Below are 6 crystals of three elements. Their mean nearest-neighbour distance, c-axis lattice thermal conductivity at 300 K and density come from PBEsol calculations carried out in VASP 6.6.1. Only the mean atomic mass is taken from the formula. The other values are calculated.

```json
[
  {"crystal": "AlBP2", "structure": "P3m1", "mean nearest-neighbour distance (Å)": 2.08, "mean atomic mass (u)": 24.93, "c-axis lattice thermal conductivity at 300 K (W/(m K))": 46.75, "density (g/cm³)": 2.6},
  {"crystal": "Al2BAs3", "structure": "I-4m2", "mean nearest-neighbour distance (Å)": 2.30, "mean atomic mass (u)": 48.26, "c-axis lattice thermal conductivity at 300 K (W/(m K))": 26.37, "density (g/cm³)": 4.1},
  {"crystal": "Mg5ZnO6", "structure": "P4/mmm", "mean nearest-neighbour distance (Å)": 2.10, "mean atomic mass (u)": 23.57, "c-axis lattice thermal conductivity at 300 K (W/(m K))": 13.82, "density (g/cm³)": 4.2},
  {"crystal": "Ca2MgTe3", "structure": "P-3m1", "mean nearest-neighbour distance (Å)": 3.06, "mean atomic mass (u)": 81.21, "c-axis lattice thermal conductivity at 300 K (W/(m K))": 4.54, "density (g/cm³)": 4.6},
  {"crystal": "ScAlAs2", "structure": "P3m1", "mean nearest-neighbour distance (Å)": 2.50, "mean atomic mass (u)": 55.45, "c-axis lattice thermal conductivity at 300 K (W/(m K))": 3.37, "density (g/cm³)": 3.6},
  {"crystal": "NaBeSb", "structure": "P6_3/mmc", "mean nearest-neighbour distance (Å)": 2.70, "mean atomic mass (u)": 51.25, "c-axis lattice thermal conductivity at 300 K (W/(m K))": 1.34, "density (g/cm³)": 3.8}
]
```

Comparing any two crystals, the one with the higher mean atomic mass usually has the larger mean nearest-neighbour distance too. For AlBP2 and Mg5ZnO6, the mean atomic mass is 24.93 u and 23.57 u, and the mean nearest-neighbour distance is 2.08 Å and 2.10 Å. Here the crystal with the higher mean atomic mass has the smaller mean nearest-neighbour distance, against the tendency. The mean nearest-neighbour distance ranges from 2.08 Å for AlBP2 to 3.06 Å for Ca2MgTe3.